## Densities of states near the Fermi level for a set of crystals of space group P2_1

The densities of states near the Fermi level given here for 6 crystals of space group P2_1 came from PBEsol calculations run in GPAW. The structures used here had first been relaxed with PBE. The column of mean atomic mass was derived from the chemical formula alone and was not calculated.

| crystal | mean atomic mass (u) | DOS within 0.2 eV of the Fermi level (states/eV per atom) |
|---|---|---|
| FeWSn2 | 119.28 | 0.8 |
| PdPtSiGe | 100.55 | 0.3 |
| NiPtSiGe | 88.62 | 0.4 |
| CoPtSi2 | 77.55 | 0.4 |
| CoPdSi2 | 55.38 | 0.4 |
| CoNiSiGe | 54.59 | 0.5 |

The density of states near the Fermi level and the mean atomic mass showed no clear relation in this table. The 3 crystals that contain platinum had a mean density of states near the Fermi level of 0.4 states/eV per atom, the others one of 0.6 states/eV per atom. The highest density of states near the Fermi level in the table belonged to FeWSn2 (0.8 states/eV per atom), the lowest to PdPtSiGe (0.3 states/eV per atom).